# Crystals of two elements and their calculated volume per atom and density of states near the Fermi level

This brief covers 13 crystals of two elements. Their volume per atom and density of states near the Fermi level, as listed in the table, were calculated with HISS in the unnamed code.

| crystal | structure | volume per atom (Å³) | DOS within 0.2 eV of the Fermi level (states/eV per atom) |
|---|---|---|---|
| Sc3N2 | R-3m | 14.098 | 0.48 |
| HgS | rock salt | 20.646 | 0.29 |
| TaAu3 | P4/mmm | 17.360 | 0.42 |
| Ti5Ir3 | P4/mmm | 14.924 | 0.20 |
| TaPd | R-3m | 16.288 | 0.73 |
| Be2Si | antifluorite | 12.198 | 0.08 |
| PtSi | Pnma | 14.746 | 0.17 |
| Pt3Re | I4/mmm | 14.599 | 0.46 |
| CuRh2 | I4/mmm | 13.065 | 0.78 |
| WP2 | Cmc2_1 | 14.401 | 0.13 |
| FeNi3 | Cu3Au type | 11.224 | 0.14 |
| PtMo | Pmma | 14.757 | 0.33 |
| VMo2 | I4/mmm | 14.411 | 0.35 |

The volume per atom ranges from 11.224 Å³ for FeNi3 to 20.646 Å³ for HgS. No clear relation between volume per atom and density of states near the Fermi level is evident in this table.